Calculated mean nearest-neighbour distance, maximum zone-centre phonon frequency without LO shift and minimum optical phonon frequency of crystals of space group P-6m2

The table lists the mean nearest-neighbour distance, maximum zone-centre phonon frequency without LO shift and minimum optical phonon frequency of 13 crystals of space group P-6m2, calculated with PET-OMat-S in UPET 0.3.1. Unlike the other columns, the mean atomic mass comes directly from the formula.

| crystal | mean nearest-neighbour distance (Å) | mean atomic mass (u) | max. phonon at Γ, no LO shift (cm⁻¹) | min. optical phonon at Γ (cm⁻¹) |
|---|---|---|---|---|
| MnGa2PbO6 | 2.06 | 49.8 | 696.23 | -179.1 |
| RuMoN2 | 2.15 | 56.3 | 628.65 | -207.5 |
| TaRu2N3 | 2.13 | 70.9 | 570.17 | -182.0 |
| TaMnN2 | 2.17 | 66.0 | 528.11 | -193.8 |
| Rb2VCS | 2.67 | 53.2 | 472.74 | -38.2 |
| ZrIr6Si3Ge3 | 2.51 | 119.0 | 410.81 | -129.5 |
| Ni2Pd2SiGe | 2.47 | 71.8 | 307.56 | 53.1 |
| Ti2AlAs3 | 2.62 | 57.9 | 280.02 | 85.2 |
| InNi4 | 2.52 | 69.9 | 275.31 | 42.1 |
| Co2NiIr | 2.50 | 92.2 | 274.75 | 100.2 |
| SrCdP | 2.88 | 77.0 | 235.48 | 49.3 |
| In2Ag3Au3 | 2.97 | 143.0 | 147.38 | 35.4 |
| AgSn2Bi2Sb | 3.12 | 147.5 | 106.91 | -52.0 |

The maximum zone-centre phonon frequency without LO shift tends to fall as the mean nearest-neighbour distance rises. Compare Rb2VCS with Co2NiIr: the mean nearest-neighbour distance is 2.67 Å and 2.50 Å respectively, so Rb2VCS has the larger mean nearest-neighbour distance, yet its maximum zone-centre phonon frequency without LO shift is higher (472.74 cm⁻¹ against 274.75 cm⁻¹). The mean nearest-neighbour distance ranges from 2.06 Å for MnGa2PbO6 to 3.12 Å for AgSn2Bi2Sb. Where a phonon frequency is listed as negative, the frequency is in fact imaginary. It follows that the structure cannot be stable in this form.